Below are 15 crystals that contain titanium with their volume per atom, maximum zone-centre phonon frequency without LO shift and minimum optical phonon frequency, each calculated with PET-OMAD-S using UPET.

| crystal | structure | volume per atom (Å³) | max. phonon at Γ, no LO shift (cm⁻¹) | min. optical phonon at Γ (cm⁻¹) |
|---|---|---|---|---|
| TiWH2O6 | R3 | 8.3 | 1311.94 | -1410.15 |
| Ti5Mo2C3N4 | Imm2 | 9.6 | 687.33 | 87.82 |
| TiWO4 | Pnc2 | 10.7 | 706.66 | -109.84 |
| TiWO4 | Pmmm | 10.8 | 741.37 | -76.53 |
| TiWO4 | I-4m2 | 10.9 | 652.91 | -51.29 |
| Na2TiMoO6 | R3 | 11.3 | 896.72 | 81.34 |
| Ti2O | CdI2 type | 11.9 | 514.22 | 178.64 |
| Sr2TiSnO6 | P4/mmm | 12.6 | 793.25 | -195.02 |
| TiZnIr2 | Heusler | 13.8 | 246.49 | 165.50 |
| TiS | WC type | 14.3 | 392.10 | 360.67 |
| TiPd2Ir | Heusler | 14.7 | 146.07 | 106.87 |
| HfTiSi4 | F222 | 14.9 | 387.82 | 139.26 |
| TiMo3 | R-3m | 15.3 | 280.21 | 184.91 |
| TiTaRe2 | Pmmm | 15.3 | 315.49 | 104.77 |
| TiGe | NiAs type | 17.4 | 310.15 | 161.88 |

The table places TiS at the top in minimum optical phonon frequency with 360.67 cm⁻¹ and TiWH2O6 at the bottom with -1410.15 cm⁻¹. In most pairs of crystals, the one with the higher maximum zone-centre phonon frequency without LO shift has the lower minimum optical phonon frequency. TiS runs against this trend. Its maximum zone-centre phonon frequency without LO shift is higher than that of TiPd2Ir (392.10 cm⁻¹ against 146.07 cm⁻¹), yet its minimum optical phonon frequency is higher (360.67 cm⁻¹ against 106.87 cm⁻¹). The 4 crystals that contain tungsten have a mean minimum optical phonon frequency of -411.95 cm⁻¹, the others a mean of 125.15 cm⁻¹. Read each negative frequency in the table as an imaginary one. It signals that the structure is unstable in its present form.